**Table of minimum direct gaps for crystals that contain germanium**

The table lists minimum direct gaps for 10 crystals that contain germanium, calculated with WC in GPAW 26.7.0. Structures were relaxed beforehand with r2SCAN. The mean atomic mass is taken from the formula rather than computed.

| crystal | minimum direct gap (eV) | mean atomic mass (u) |
|---|---|---|
| Ca6GeO8 (Fm-3m) | 2.773 | 29 |
| Cd4Si3GeN8 (P1) | 1.876 | 45 |
| Si5Ge (I-4m2) | 0.509 | 36 |
| SiGe (Pmna) | 0.566 | 50 |
| Si3Ge3N8 (P31c) | 3.662 | 30 |
| TiGe2SnO6 (Fm-3m) | 1.812 | 41 |
| MnGeO3 (R-3) | 1.158 | 35 |
| Zn4Si3GeN8 (P1) | 3.119 | 33 |
| Si2GeN4 (P2_1/m) | 3.843 | 26 |
| SiGe (Ama2) | 0.437 | 50 |

A larger minimum direct gap mostly goes with a lower mean atomic mass. Compared with Si5Ge, Cd4Si3GeN8 has a larger minimum direct gap (1.876 eV, 0.509 eV) and still a higher mean atomic mass (45 u, 36 u). The 4 crystals that contain nitrogen have a mean minimum direct gap of 3.125 eV, the others one of 1.209 eV. Of all entries, Si2GeN4 has the largest minimum direct gap, at 3.843 eV, and SiGe (Ama2) the smallest, at 0.437 eV.